### Zinc vacancies: maximum shift of a host atom, outward shift of the neighbours and defect formation energy

The maximum shift of a host atom, outward shift of the neighbours and defect formation energy of 11 zinc vacancies were calculated with MACE-MPA-0, using MACE, and are collected in the table.

```
crystal    crystal structure                                                                  defect  max. shift of a host atom (Å)  mean outward shift of neighbours (Å)  defect formation energy (eV)
Zn3Ga2Se6                 R3                                            Zn vacancy, cell of 43 atoms                            0.9                                −0.363                          2.45
MgZn7O8                 P3m1                              Zn vacancy (site 5 of 7), cell of 47 atoms                            0.5                                 0.243                          4.43
Zn5CdO6                   R3                              Zn vacancy (site 3 of 3), cell of 23 atoms                            0.5                                 0.252                          4.84
CaMgZnO3                P3m1                                            Zn vacancy, cell of 23 atoms                            0.3                                 0.295                          4.63
MgZn3HgS5                R3m                              Zn vacancy (site 2 of 3), cell of 29 atoms                            0.3                                 0.134                          3.83
MgZn2O3                   Cm                              Zn vacancy (site 1 of 4), cell of 23 atoms                            0.2                                 0.178                          4.83
MgZn3O4                 Amm2                              Zn vacancy (site 2 of 2), cell of 31 atoms                            0.2                                 0.193                          4.47
ZnCdSeS                 P3m1  Zn vacancy, −1.5% biaxial strain in the (0001) plane, cell of 35 atoms                            0.2                                −0.060                          2.01
MnZnS2                    Cm                                            Zn vacancy, cell of 31 atoms                            0.1                                 0.038                          2.14
Y2ZnPt                P4/mmm                                            Zn vacancy, cell of 31 atoms                            0.1                                −0.003                          1.18
ZnAu               CsCl type                                            Zn vacancy, cell of 31 atoms                            0.0                                −0.047                          0.11
```

At 0.295 Å, the outward shift of the neighbours of the Zn vacancy in CaMgZnO3 is the largest in the table. That of the Zn vacancy in Zn3Ga2Se6, −0.363 Å, is the smallest. Where the defect formation energy is higher, the outward shift of the neighbours is mostly larger too. The Zn vacancy in Zn3Ga2Se6 and the Zn vacancy in Y2ZnPt go against this: the Zn vacancy in Zn3Ga2Se6 has the higher defect formation energy (2.45 eV against 1.18 eV), yet its outward shift of the neighbours is smaller (−0.363 Å against −0.003 Å). The mean outward shift of the neighbours is 0.232 Å over the 5 crystals that contain oxygen and −0.050 Å over the remainder. The defects carry no charge, and the atoms added or removed are exchanged with the pure elements.